For 11 crystals that contain gold, the table gives the net spin moment per atom, degree of spin polarisation near the Fermi level and density of states near the Fermi level as calculated with PBEsol in Quantum ESPRESSO.

```
crystal,net moment per atom (μB),degree of spin polarisation (%),DOS within 0.2 eV of the Fermi level (states/eV per atom)
Ni3Au (Pmmm),0.44,77,1.5
Ni3Au (R-3m),0.46,76,1.5
Fe3CoAu2 (P3m1),1.65,73,1.2
AlNi6Au (P4/mmm),0.24,47,1.2
Ni2AgAu (P2/m),0.19,63,1.1
FeCo2Ni4Au (Pmm2),1.06,69,1.0
FeNi2Au (Pmma),1.10,64,0.9
Fe2Ni2AuPt3 (Pmm2),1.13,60,0.9
Mn2Ni4AuPd (Pmmm),1.22,26,0.8
InCo3Au3Sn (Pmm2),0.62,53,0.8
MnAu5 (Cmmm),0.72,24,0.4
```

The mean density of states near the Fermi level is 1.1 states/eV per atom for the 8 crystals that contain nickel and 0.8 states/eV per atom for the others. In general, the degree of spin polarisation near the Fermi level is higher for crystals whose density of states near the Fermi level is higher. One exception is AlNi6Au, whose density of states near the Fermi level (1.2 states/eV per atom) is higher than that of FeNi2Au (0.9 states/eV per atom) while its degree of spin polarisation near the Fermi level (47 %) is lower than that of FeNi2Au (64 %).

Calculations of this kind do not establish that each of these crystals can be prepared, and some are purely hypothetical.